The following table holds calculated values. It gives the density and volume per atom for 8 crystals of space group Imm2 that contain phosphorus. The calculations used RPBE in SIESTA 5.4.2. The column for mean atomic mass needs no calculation. It is taken from the chemical formula.

| crystal | density (g/cm³) | volume per atom (Å³) | mean atomic mass (u) |
|---|---|---|---|
| In3As2P | 4.9 | 29.9 | 88 |
| In3AsP2 | 4.6 | 28.7 | 80 |
| Ga3SbP2 | 4.4 | 24.7 | 65 |
| Al3As2P | 3.1 | 23.3 | 44 |
| Nb2AsP | 7.0 | 17.3 | 73 |
| TaNbAsP | 9.2 | 17.2 | 95 |
| Ta2AsP | 11.4 | 17.1 | 117 |
| TaNbP2 | 8.6 | 16.2 | 84 |

In3As2P has the largest volume per atom in the table, at 29.9 Å³. TaNbP2 has the smallest, at 16.2 Å³. The table shows a tendency. The volume per atom mostly falls as the density grows. In3As2P and Al3As2P go against this tendency. The density of In3As2P is higher, at 4.9 g/cm³ against 3.1 g/cm³. Yet its volume per atom is larger, at 29.9 Å³ against 23.3 Å³. The higher density of In3As2P comes from its heavier atoms. Their mean mass is 88 u, against 44 u for Al3As2P. This holds although In3As2P has the larger volume per atom. Density is the ratio of mean atomic mass to volume per atom. 3 crystals in the table contain tantalum. Their mean volume per atom is 16.8 Å³. The mean for the other crystals is 24.8 Å³.